## Calculated mean nearest-neighbour distance and density for crystals of two elements

With PBE+D3(BJ) in GPAW, we calculate the mean nearest-neighbour distance and density of 17 crystals of two elements and list them below. The mean atomic mass does not come from the calculations. It follows from the formula.

```
crystal    structure  mean nearest-neighbour distance (Å)  density (g/cm³)  mean atomic mass (u)
TaTe2         P6_3mc                               2.7805              9.6                   145
MoN          WC type                               2.1689              9.2                    55
BiSe          P2_1/c                               2.7546              8.1                   144
HgTe     zinc blende                               2.8336              7.8                   164
Te11Se            C2                               2.8435              6.6                   124
LaAs       rock salt                               3.0626              6.2                   107
AgI         wurtzite                               2.8200              5.6                   117
SiSe2           Pa-3                               2.5046              5.4                    62
ZnSe          P6_3mc                               2.4470              5.3                    72
KSn2     cubic Laves                               3.3723              5.0                    92
SnS2            Pa-3                               2.5808              4.8                    61
Al2Se3         P-3m1                               2.5052              4.5                    58
SnS2          P6_3mc                               2.5793              4.5                    61
YF3             Immm                               2.2475              4.1                    36
CuCl        I4_1/amd                               2.1452              4.1                    49
LaAl4         I4/mmm                               2.7265              4.0                    49
TaCl5         P2_1/c                               2.2959              3.5                    60
```

The mean nearest-neighbour distance ranges from 2.1452 Å for CuCl to 3.3723 Å for KSn2. Where the mean nearest-neighbour distance is larger, the mean atomic mass tends to be higher too. Compare KSn2 and TaTe2. The mean nearest-neighbour distance of KSn2 is larger, 3.3723 Å against 2.7805 Å, but its mean atomic mass is lower: 92 u against 145 u. With a mean nearest-neighbour distance of 2.7546 Å for BiSe and 2.7265 Å for LaAl4, the two are close. Their mean atomic mass is not: 144 u and 49 u.